### Calculated values of elastic constant C12 and elastic constant C33 for crystals that contain indium

The following table contains calculated elastic constant C12 and elastic constant C33 for 15 crystals that contain indium. The calculations were done with SevenNet-0 in SevenNet 0.13.0.

```
crystal	structure	C12 (GPa)	C33 (GPa)
Sc4InN5	R-3m	120.8	300.73
ScAl2InO6	R3	152.7	228.09
Sc3Al2InN6	P3m1	107.2	212.78
InB3Sb2P2	R3m	58.4	180.95
ScInO3	P3m1	139.6	162.60
LiHf2InO6	R3	97.4	139.64
AlGaInP3	P3m1	50.1	122.46
GaInBAs3	P3m1	42.9	119.95
In2SbP	P4/mmm	55.8	116.71
Ce2InO2	I4/mmm	54.2	108.93
AlGaIn2S6	P-6m2	71.7	108.06
In2CS	R3m	69.2	103.83
AlGaInSb3	P3m1	32.2	64.58
AlIn2Sb2As	P3m1	33.4	63.70
BaIn2AuGe	I4mm	32.2	54.45
```

- In general, the elastic constant C33 is higher where the elastic constant C12 is higher, though not in every case.
- For AlGaIn2S6 and AlGaInP3, the trend is reversed: AlGaIn2S6 has the higher elastic constant C12 of the two (71.7 GPa and 50.1 GPa), but the elastic constant C33 of AlGaIn2S6 (108.06 GPa) is lower than that of AlGaInP3 (122.46 GPa).
- Averaged over the 4 crystals that contain scandium, the elastic constant C12 is 130.1 GPa. For the remaining crystals, the mean is 54.3 GPa.